Using UPET 0.3.1 and PET-OMAD-S, we obtained the formation energy, lattice parameter a and density of 8 crystals with the cubic perovskite structure that contain bromine, listed in the table that follows.

| crystal | formation energy (eV/atom) | a (Å) | density (g/cm³) |
|---|---|---|---|
| TlHgBr3 | -0.6233 | 5.4571 | 6.587 |
| TlPbBr3 | -0.8478 | 5.8096 | 5.516 |
| KHgBr3 | -1.0355 | 5.4950 | 4.798 |
| RbHgBr3 | -1.0758 | 5.5095 | 5.220 |
| CsHgBr3 | -1.1321 | 5.5318 | 5.623 |
| RbSnBr3 | -1.2751 | 5.7427 | 3.892 |
| CsCdBr3 | -1.3604 | 5.4834 | 4.885 |
| CsPbBr3 | -1.3906 | 5.8728 | 4.753 |

Looking at the density, the largest value belongs to TlHgBr3 (6.587 g/cm³) and the smallest to RbSnBr3 (3.892 g/cm³). Crystals with a higher density tend to have a higher formation energy as well, though not necessarily without exceptions. Compare CsHgBr3 and KHgBr3. CsHgBr3 has the higher density, 5.623 g/cm³ against 4.798 g/cm³, yet the formation energy of CsHgBr3, at -1.1321 eV/atom, is lower than the -1.0355 eV/atom of KHgBr3. In the series KHgBr3 4.798 g/cm³, RbHgBr3 5.220 g/cm³, CsHgBr3 5.623 g/cm³, where only one element changes down its group, the density increases step by step.